### Calculated ionisation energy and surface energy across films with (010) faces that contain oxygen

For 13 films with (010) faces that contain oxygen, the ionisation energy and surface energy listed here were calculated with LDA, using SIESTA 5.4.2.

```
crystal,crystal structure,film,ionisation energy (eV),surface energy (J/m²)
SnSiO4(010),Cmmm,6.4 Å,7.835,1.3
SrW2O6(010),C2/m,17.6 Å,5.999,1.4
LiGaO2(010),Pna2_1,9.6 Å,6.790,1.6
ZrHf3O8(010),Cmmm,10.4 Å,7.117,1.5
K2PdO2(010),Immm,7.9 Å,2.320,0.8
Cd2SnO4(010),Pbam,14.9 Å,6.145,1.3
MgZnO2(010),Cm,6.5 Å,5.807,1.6
TaVO5(010),P2_1/m,5.6 Å,7.023,0.8
Mg4CdO5(010),Immm,8.6 Å,5.133,1.1
Ca2SnO4(010),Pbam,9.7 Å,5.360,1.6
GeSnO4(010),Cmmm,10.0 Å,7.351,1.4
ZrHfO4(010),Pc,10.1 Å,7.213,2.2
HfO2(010),P2_1/c,5.2 Å,3.953,3.1
```

On average, the surface energy is 2.3 J/m² for the 3 crystals that contain hafnium, against 1.3 J/m² for the rest. In this table the surface energy and the ionisation energy show no clear relation.